**Table of minimum direct gaps for crystals of space group R3m that contain antimony**

For 14 crystals of space group R3m that contain antimony, the minimum direct gaps were calculated with HSE06, using VASP 6.6.1, and are given in the following table. The crystal structures had previously been relaxed with r2SCAN. The mean atomic mass is determined by the formula alone and requires no calculation.

| crystal | minimum direct gap (eV) | mean atomic mass (u) |
|---|---|---|
| GaHgSbTe | 0.15 | 129.92 |
| Ga2In5Sb7 | 0.16 | 111.85 |
| GaInSb2 | 0.15 | 107.02 |
| AlGa2In2Sb5 | 0.31 | 100.49 |
| Al2GaIn2Sb5 | 0.62 | 96.21 |
| Al2GaInSb4 | 0.81 | 90.69 |
| Al3Ga4Sb7 | 1.12 | 86.58 |
| AlInSbAs | 0.74 | 84.62 |
| Al4InSb5 | 1.57 | 83.15 |
| Ga4SbAs3 | 0.42 | 78.18 |
| AgSbS2 | 1.89 | 73.44 |
| Al7Sb3P4 | 1.14 | 48.43 |
| B5SbAs4 | 2.47 | 47.55 |
| B2SbP | 2.26 | 43.59 |

For Al3Ga4Sb7 and Al7Sb3P4, nearly equal values of minimum direct gap (1.12 eV, 1.14 eV) are accompanied by clearly different values of mean atomic mass (86.58 u, 48.43 u). Crystals with a larger minimum direct gap tend to have a lower mean atomic mass. A counterexample is provided by Al2GaInSb4 and Ga4SbAs3. The minimum direct gap is 0.81 eV for Al2GaInSb4 and 0.42 eV for Ga4SbAs3, so that of Al2GaInSb4 is larger. The mean atomic mass is 90.69 u for Al2GaInSb4 and 78.18 u for Ga4SbAs3, so that of Al2GaInSb4 is higher.